The table lists the density of states near the Fermi level and work function of 16 films with (100) faces that contain silicon, calculated with LDA in CP2K. A relaxation with PBE precedes these calculations and supplies the structures.

| crystal | crystal structure | film | DOS within 0.2 eV of the Fermi level (states/eV per atom) | work function (eV) |
|---|---|---|---|---|
| Si4Ge4SnC(100) | Imm2 | 5.7 Å | 0.32 | 4.6 |
| CoNiSi4(100) | Pmmn | 3.8 Å | 0.46 | 4.8 |
| CoCuSi2(100) | Pmn2_1 | 5.1 Å | 0.46 | 4.7 |
| VCoNiSi6(100) | I4mm | 7.2 Å | 0.48 | 4.8 |
| Co2NiSi6(100) | I4/mmm | 5.7 Å | 0.49 | 5.0 |
| Si3GeC2(100) | Imm2 | 4.9 Å | 0.53 | 5.2 |
| Zr2Si3Ge(100) | C2 | 6.7 Å | 0.56 | 4.3 |
| CaNi2Si2(100) | I4/mmm | 6.0 Å | 0.56 | 4.0 |
| TiSi(100) | Pnma | 9.8 Å | 0.57 | 3.2 |
| CoNiSiGe(100) | P2_1 | 4.6 Å | 0.65 | 4.9 |
| Fe2SiGe(100) | P2_1 | 4.6 Å | 0.71 | 4.6 |
| ZrTiSi2(100) | Pmn2_1 | 3.7 Å | 0.76 | 4.3 |
| MoSiGe(100) | I4mm | 6.6 Å | 0.79 | 4.9 |
| CaMnSi(100) | P4/nmm | 9.8 Å | 0.83 | 3.4 |
| TiNiSi(100) | Pnma | 6.2 Å | 0.87 | 4.7 |
| TiVCo2Si2(100) | Pmn2_1 | 3.6 Å | 1.13 | 4.8 |

The density of states near the Fermi level ranges from 0.32 states/eV per atom for Si4Ge4SnC(100) to 1.13 states/eV per atom for TiVCo2Si2(100). Knowing the density of states near the Fermi level of a crystal in this table tells us little about its work function. With 0.56 states/eV per atom and 0.57 states/eV per atom, Zr2Si3Ge(100) and TiSi(100) almost match in density of states near the Fermi level, yet they reach a work function of 4.3 eV and 3.2 eV. On average, the density of states near the Fermi level is 0.83 states/eV per atom for the 4 crystals that contain titanium and 0.57 states/eV per atom for the rest.